Below are band gap and volume per atom of 7 crystals that contain indium. All values come from SOGGA11 calculations in VASP 6.6.1.

| crystal | structure | band gap (eV) | volume per atom (Å³) |
|---|---|---|---|
| InFe | P6/mmm | 0.0 | 19.28 |
| InGaZnO4 | R3m | 1.6 | 12.09 |
| In5Fe6Pb | Immm | 0.0 | 19.29 |
| ScInN2 | P4/nmm | 0.7 | 12.12 |
| InFe2Pb | Imm2 | 0.0 | 19.64 |
| InFe6Pb5 | Imm2 | 0.0 | 20.22 |
| InAlN2 | P-4m2 | 1.3 | 12.80 |

InFe6Pb5 has the largest volume per atom in the table, 20.22 Å³. The smallest volume per atom, 12.09 Å³, belongs to InGaZnO4. The volume per atom and the band gap largely run against each other: a larger volume per atom usually comes with a smaller band gap. The trend does not hold for InAlN2 and ScInN2. With 12.80 Å³ against 12.12 Å³, the volume per atom of InAlN2 is larger, while its band gap, 1.3 eV against 0.7 eV, is larger. For InGaZnO4 and ScInN2, the volume per atom is nearly equal (12.09 Å³, 12.12 Å³), whereas the band gap is clearly not (1.6 eV, 0.7 eV). The 4 crystals that contain iron have a mean volume per atom of 19.61 Å³, the others one of 12.34 Å³.